A table of volume per atom and density of states near the Fermi level for crystals of two elements

This table brings together 9 crystals of two elements and their volume per atom and density of states near the Fermi level. The numbers come from LDA calculations run in SIESTA.

```
crystal,volume per atom (Å³),DOS within 0.2 eV of the Fermi level (states/eV per atom)
HgPt3 (Cu3Au type),15.7,0.94
TiSb (NiAs type),21.0,0.90
ScNi (CsCl type),14.4,0.64
NiCu2 (Immm),10.5,0.54
W6Mo (C2/m),15.4,0.49
NiCu7 (C2/m),10.7,0.36
BeAu (P2_13),12.4,0.23
GeSe (zinc blende),30.2,0.22
TaP (WC type),15.2,0.15
```

- The density of states near the Fermi level ranges from 0.15 states/eV per atom for TaP up to 0.94 states/eV per atom for HgPt3.
- The density of states near the Fermi level does not follow the volume per atom in any obvious way across this set of crystals.
- With volume per atom values of 15.7 Å³ and 15.4 Å³, HgPt3 and W6Mo are hard to tell apart, but their density of states near the Fermi level of 0.94 states/eV per atom and 0.49 states/eV per atom sets them clearly apart.